**Computed effective electron mass and band gap of crystals of space group Pm**

Here are 9 crystals of space group Pm with their effective electron mass and band gap, calculated with mBJ using VASP 6.6.1. These calculations start from structures that had already been relaxed with r2SCAN. Unlike the other columns, the mean atomic mass is simply worked out from the formula.

```
crystal      mean atomic mass (u)  electron mass (mₑ)  band gap (eV)
MgCd3O4                     53.19                 0.3            2.1
Ge3Sn3N8                    49.01                 0.2            1.9
LaLuAl2O6                   46.38                 1.2            3.8
Mg2Zn3Cd3O8                 44.37                 0.4            2.2
Mg2Zn5CdO8                  38.49                 0.4            2.5
Sc3Al3Ga2N8                 29.21                 0.4            4.0
KNaH2SeS                    29.19                 0.7            4.6
YScAl4N6                    27.15                 0.6            2.3
KNaH4N2                     11.77                 0.6            4.8
```

- Where the band gap is larger, the effective electron mass tends to be larger too.
- Against this, Sc3Al3Ga2N8 has a larger band gap than YScAl4N6 (4.0 eV against 2.3 eV), while its effective electron mass is smaller: 0.4 mₑ against 0.6 mₑ.
- A mean effective electron mass of 0.7 mₑ holds for the 3 crystals that contain aluminium, compared with 0.4 mₑ for the others.